# Table of electron affinity, band gap and surface energy for films that contain aluminium

The electron affinity, band gap and surface energy of 11 films that contain aluminium follow. They were calculated with VASP, using PBE.

```
crystal	crystal structure	film	electron affinity (eV)	band gap (eV)	surface energy (J/m²)
Ga3AlN4(11-20)	P3m1	6.4 Å	3.948	1.92	1.741
ScAl3N4(010)	Cm	6.5 Å	2.527	2.49	1.688
Al2Ga2C3(11-20)	R-3m	8.4 Å	3.919	0.85	1.541
AlGa4P5(100)	I-4	8.7 Å	3.419	1.21	1.089
ScAl2GaN4(110)	P4mm	4.3 Å	3.116	1.05	0.958
Al3Ga2As2P3(11-20)	R3m	5.9 Å	4.975	0.46	0.790
AlBN2(11-20)	P3m1	7.1 Å	2.902	2.04	0.753
Al3As2P(11-20)	P3m1	10.0 Å	4.553	0.87	0.751
Sc3AlIn2N6(100)	C2/m	20.3 Å	2.360	1.49	0.739
Al2TeC(11-20)	R3m	5.5 Å	4.161	0.19	0.670
AlGa3SbAs3(11-20)	P3m1	6.2 Å	4.488	0.63	0.489
```

As a rule, the band gap is smaller where the electron affinity is larger. The rule is not strict. An exception: Ga3AlN4(11-20) has a larger electron affinity than ScAl2GaN4(110) (3.948 eV against 3.116 eV). Its band gap is larger all the same (1.92 eV against 1.05 eV).

AlBN2(11-20) and Sc3AlIn2N6(100) form a further exception. With 2.902 eV, AlBN2(11-20) has a larger electron affinity than Sc3AlIn2N6(100) with 2.360 eV. But the band gap of AlBN2(11-20) is larger: 2.04 eV for AlBN2(11-20), 1.49 eV for Sc3AlIn2N6(100). The mean electron affinity is 4.672 eV for the 3 crystals that contain arsenic, and 3.294 eV for the rest. Ga3AlN4(11-20) and Al2Ga2C3(11-20) have nearly the same electron affinity: 3.948 eV and 3.919 eV. Their band gap differs clearly: 1.92 eV and 0.85 eV.